**Table of mean nearest-neighbour distance and density for crystals that contain silicon**

Calculations with AM05 in VASP 6.6.1 gave the mean nearest-neighbour distance and density shown below for 13 crystals that contain silicon. Mean atomic mass is derived from the formula, not from the calculations.

| crystal | structure | mean nearest-neighbour distance (Å) | mean atomic mass (u) | density (g/cm³) |
|---|---|---|---|---|
| SiO2 | rutile | 1.77 | 20 | 4.2 |
| Zr2SiGeO8 | I-4 | 1.80 | 34 | 5.6 |
| NiSi | P2_13 | 2.33 | 43 | 6.5 |
| CoSi | P2_13 | 2.29 | 44 | 6.9 |
| HfSi4PbN8 | R3m | 1.88 | 44 | 6.9 |
| Ni4Si3Ge | Cmc2_1 | 2.28 | 49 | 6.7 |
| Ni3Si | Cu3Au type | 2.44 | 51 | 8.2 |
| TaSiC2 | P6_3mc | 1.95 | 58 | 8.0 |
| PdSi | P2_13 | 2.56 | 67 | 8.0 |
| Si5Ge3Sn4 | Cm | 2.45 | 69 | 4.2 |
| NbMoSi | P-62m | 2.54 | 72 | 8.0 |
| HfSi2 | Fddd | 2.62 | 78 | 8.3 |
| PtSi | wurtzite | 2.32 | 112 | 9.8 |

Of all entries, HfSi2 has the largest mean nearest-neighbour distance (2.62 Å). The smallest belongs to SiO2 (1.77 Å). As a rule, the mean atomic mass is higher for the crystals whose mean nearest-neighbour distance is larger. NiSi departs from the tendency relative to TaSiC2: a larger mean nearest-neighbour distance (2.33 Å against 1.95 Å) with a lower mean atomic mass (43 u against 58 u). With a mean nearest-neighbour distance of 2.29 Å for CoSi and 2.32 Å for PtSi, the two are almost equal in mean nearest-neighbour distance. Their mean atomic mass, at 44 u and 112 u, is not.